# Computed distance to the site's neighbours and change in volume per atom in a set of point defects in crystals that contain niobium

This table holds calculated distance to the site's neighbours and change in volume per atom for 17 point defects in crystals that contain niobium. The method was MACE-MPA-0, and the program MACE 0.3.16.

| crystal | crystal structure | defect | mean distance to neighbours (Å) | change in volume (%) |
|---|---|---|---|---|
| NbO | Pm-3m | 8.33% Sb | 2.2982 | 3.5 |
| NbW4 | R-3m | 25% Ta | 2.7821 | 0.0 |
| TiNb2C3 | P-3m1 | 16.7% N | 2.2447 | −0.8 |
| TiNbRu2 | P4/mmm | Co-doped, cell of 32 atoms | 2.6729 | −0.4 |
| Nb3Pt | Pm-3n | 12.5% Fe | 2.8703 | −0.4 |
| TaNbCo4 | F-43m | Hf-doped, cell of 24 atoms | 2.8594 | 0.8 |
| Nb3B2 | P4/mbm | C-doped, cell of 30 atoms | 1.7770 | −0.5 |
| HfNb3C2N2 | P-6m2 | B-doped, cell of 32 atoms | 2.2922 | 0.8 |
| NbFeSb | half-Heusler | Ti-doped, cell of 24 atoms | 2.5695 | 0.0 |
| LaNbSi2O8 | I-4m2 | In-doped, cell of 48 atoms | 2.0543 | 2.8 |
| Ba3Nb2O8 | R-3m | Ge-doped, cell of 26 atoms | 1.7887 | −2.9 |
| ScHf2Nb | Pmm2 | 12.5% Na | 3.1607 | 0.7 |
| Hf4NbC5 | I4/mmm | 20% O | 2.3150 | −1.8 |
| Nb3Al | Pm-3n | 25% Mg | 2.9919 | 1.6 |
| Nb2O5 | Pmmn | 5% Cl | 2.4002 | 3.6 |
| Nb3Ir | Pm-3n | Co-doped, cell of 32 atoms | 2.8652 | −0.8 |
| YNbSi2O8 | I-4m2 | 12.5% Ga | 1.8315 | 1.5 |

Among these crystals the change in volume per atom is largest for Nb2O5 with 5% Cl (3.6 %) and smallest for Ge-doped Ba3Nb2O8 (−2.9 %). No clear connection between the distance to the site's neighbours and the change in volume per atom is apparent in these data. With a distance to the site's neighbours of 2.2982 Å, NbO with 8.33% Sb is close to Hf4NbC5 with 20% O (2.3150 Å). The change in volume per atom of the two is nonetheless quite different, 3.5 % for NbO with 8.33% Sb and −1.8 % for Hf4NbC5 with 20% O.